Using VASP with PBE, the formation energy and mean nearest-neighbour distance were calculated for 11 crystals that contain antimony, and the results are collected below. The mean atomic mass requires no calculation beyond the formula and is given for reference.

```
crystal             mean atomic mass (u)  formation energy (eV/atom)  mean nearest-neighbour distance (Å)
Pt6SbAs (I4mm)                       171                     -0.1156                                2.716
Pt2Sb (P4/nmm)                       171                     -0.1910                                2.759
Ba2ZnSb2 (Ibam)                      117                     -0.8707                                3.045
Cu2BiSb (P-6m2)                      114                      0.0580                                2.659
Li2BiSbTe4 (Pmma)                    107                     -0.4088                                3.022
AlIn3SbAs3 (Pmm2)                     90                     -0.2354                                2.608
MnSb (NiAs type)                      88                     -0.0379                                2.747
In4SbP2N (P-4m2)                      82                      0.0274                                2.502
Al3Ga3Sb4As2 (Pm)                     77                     -0.2127                                2.587
Ga5SbAs2P2 (I-4m2)                    68                     -0.3025                                2.470
BSbN2 (Pmmn)                          40                      0.2544                                1.640
```

The table shows a tendency for mean nearest-neighbour distance and mean atomic mass to increase together: where the mean nearest-neighbour distance is larger, the mean atomic mass is mostly higher. The tendency does not hold for Li2BiSbTe4 and Pt6SbAs. Although Li2BiSbTe4 has a larger mean nearest-neighbour distance (3.022 Å, against 2.716 Å for Pt6SbAs), its mean atomic mass of 107 u is lower than the 171 u of Pt6SbAs. Pt2Sb and MnSb have nearly the same mean nearest-neighbour distance (2.759 Å and 2.747 Å) but clearly different values of mean atomic mass (171 u and 88 u). Calculations of this kind do not establish whether all of these crystals can be made, and some of them exist only on paper.